The table lists the density of states near the Fermi level and mean nearest-neighbour distance of 17 crystals of space group R-3m, calculated with r2SCAN+rVV10 in the unnamed code. The mean atomic mass needs no calculation, since it follows from each formula.

<table>
<tr><th>crystal</th><th>DOS within 0.2 eV of the Fermi level (states/eV per atom)</th><th>mean atomic mass (u)</th><th>mean nearest-neighbour distance (Å)</th></tr>
<tr><td>Bi</td><td>0.07</td><td>209.0</td><td>3.068</td></tr>
<tr><td>CoPtO2</td><td>0.11</td><td>71.5</td><td>1.915</td></tr>
<tr><td>CoNiSi4</td><td>0.17</td><td>38.3</td><td>2.287</td></tr>
<tr><td>CoPtSi4</td><td>0.18</td><td>61.1</td><td>2.314</td></tr>
<tr><td>PdIrO2</td><td>0.21</td><td>82.7</td><td>2.014</td></tr>
<tr><td>Cd2TeSe</td><td>0.22</td><td>107.8</td><td>2.895</td></tr>
<tr><td>Cu</td><td>0.29</td><td>63.5</td><td>2.511</td></tr>
<tr><td>Ga2GeTe4</td><td>0.30</td><td>103.2</td><td>2.780</td></tr>
<tr><td>Ti3AlN4</td><td>0.37</td><td>28.3</td><td>2.065</td></tr>
<tr><td>Bi3Se4</td><td>0.38</td><td>134.7</td><td>2.905</td></tr>
<tr><td>MgGa3Ni4</td><td>0.42</td><td>58.5</td><td>2.443</td></tr>
<tr><td>AgSn2</td><td>0.44</td><td>115.1</td><td>2.846</td></tr>
<tr><td>AlMo</td><td>0.59</td><td>61.5</td><td>2.769</td></tr>
<tr><td>Y4Te3</td><td>0.59</td><td>105.5</td><td>3.053</td></tr>
<tr><td>V2GaC</td><td>0.60</td><td>45.9</td><td>2.180</td></tr>
<tr><td>AgMo</td><td>0.72</td><td>101.9</td><td>2.744</td></tr>
<tr><td>Nb4Te3</td><td>0.92</td><td>107.8</td><td>2.793</td></tr>
</table>

Nb4Te3 has the highest density of states near the Fermi level in the table (0.92 states/eV per atom), and Bi has the lowest density of states near the Fermi level (0.07 states/eV per atom). Knowing the mean nearest-neighbour distance of a crystal in this table says little about its density of states near the Fermi level. The 3 crystals that contain cobalt have a mean density of states near the Fermi level of 0.15 states/eV per atom, the others one of 0.44 states/eV per atom.